Calculated distance to the site's neighbours and change in volume per atom for 6 point defects in crystals that contain zirconium are tabulated here. Method: WC, program: GPAW 26.7.0.

| crystal | crystal structure | defect | mean distance to neighbours (Å) | change in volume (%) |
|---|---|---|---|---|
| Zr2HfTiN4 | Cmmm | 25% C | 2.23 | 1.73 |
| ZrCuSiAs | P4/nmm | 25% Ga | 2.72 | 0.59 |
| ZrBeSi | P6_3/mmc | Ge-doped, cell of 24 atoms | 2.18 | 0.49 |
| ZrV2 | cubic Laves | 25% Ta | 2.65 | 5.83 |
| ZrAlCu | Imma | 25% Hf | 3.04 | −0.46 |
| ZrSiC2 | R3m | As-doped, cell of 28 atoms | 2.46 | 3.65 |

The distance to the site's neighbours and the change in volume per atom show no clear relation in this table.